## The electron affinity, minimum direct gap and ionisation energy of sheets that contain tungsten

Calculations with LDA in GPAW provided the electron affinity, minimum direct gap and ionisation energy of 6 sheets that contain tungsten, which are listed in the table below. The geometries had been optimized with PBE prior to the calculations reported here.

| crystal | electron affinity (eV) | minimum direct gap (eV) | ionisation energy (eV) |
|---|---|---|---|
| WMoO4 | 6.006 | 1.62 | 7.03 |
| NbReWS6 | 4.719 | 1.36 | 5.98 |
| Re2WS6 | 4.573 | 0.54 | 4.92 |
| WMo2S6 | 4.450 | 1.68 | 6.13 |
| WMoSe4 | 4.016 | 1.45 | 5.47 |
| WTeSe | 3.934 | 1.18 | 5.10 |

A crystal with a larger minimum direct gap usually also has a higher ionisation energy, with some exceptions. The comparison of WMo2S6 with WMoO4 departs from the trend: the minimum direct gap is 1.68 eV for WMo2S6 and 1.62 eV for WMoO4, but the ionisation energy is 6.13 eV and 7.03 eV, so WMo2S6 has the lower value. The ionisation energy ranges from 4.92 eV for Re2WS6 to 7.03 eV for WMoO4.